**Work function and density of states near the Fermi level across films with (10-10) faces**

The table lists the work function and density of states near the Fermi level of 8 films with (10-10) faces, all calculated with PBEsol in Quantum ESPRESSO 7.5.

```
crystal         crystal structure                     film  work function (eV)  DOS within 0.2 eV of the Fermi level (states/eV per atom)
Pd(10-10)                     hcp                    9.4 Å                5.31                                                       1.66
Pt2TeSe(10-10)                  –   7 Å, Se at the surface                5.22                                                       0.65
Si2C(10-10)                 P-3m1                    5.5 Å                4.77                                                       0.32
Ti3Nb(10-10)                    –  10 Å, Nb at the surface                4.77                                                       1.69
Ta2WN3(10-10)                   –    9 Å, N at the surface                4.67                                                       0.44
InB2P3(10-10)                   –   8 Å, In at the surface                4.28                                                       0.37
TiSe(10-10)             NiAs type                    8.7 Å                3.90                                                       1.18
La(10-10)                       –  10 Å, La at the surface                3.12                                                       1.85
```

At the top of the work function range stands Pd(10-10) with 5.31 eV. At the bottom stands La(10-10) with 3.12 eV. We find no clear link between the density of states near the Fermi level and the work function for this set of crystals.